Work function and density of states near the Fermi level for a set of films with (110) faces

Listed below are 11 films with (110) faces. For each, the work function and density of states near the Fermi level were obtained by calculation with PBE in CP2K. The structures used here are those obtained earlier by relaxation with PBEsol.

| crystal | crystal structure | film | work function (eV) | DOS within 0.2 eV of the Fermi level (states/eV per atom) |
|---|---|---|---|---|
| Ti(110) | fcc | 12.9 Å | 3.1 | 1.6 |
| Nb2GaRh(110) | Pmmm | 4.6 Å | 4.6 | 1.1 |
| TaAlRu2(110) | P4/mmm | 6.5 Å | 4.8 | 0.7 |
| Li(110) | bcc | 7.3 Å | 3.3 | 0.5 |
| ZnGaNi2(110) | P4/mmm | 6.1 Å | 4.8 | 0.5 |
| Al2CoAg(110) | – | 8 Å, Al at the surface | 4.7 | 0.5 |
| ZrTiN2(110) | P4/mmm | 6.6 Å | 2.5 | 0.4 |
| ZrTi2N3(110) | I4/mmm | 6.5 Å | 2.6 | 0.4 |
| TiNbC2(110) | P4/mmm | 11.0 Å | 3.8 | 0.3 |
| GaInSe2(110) | P4/mmm | 5.7 Å | 4.4 | 0.3 |
| AgAu5(110) | C2/m | 8.2 Å | 4.9 | 0.3 |

The largest work function in the table belongs to AgAu5(110), with 4.9 eV, and the smallest to ZrTiN2(110), with 2.5 eV. For the crystals in the table, the density of states near the Fermi level does not follow the work function in any evident way. A mean work function of 3.0 eV is found for the 4 crystals that contain titanium, and one of 4.5 eV for the rest.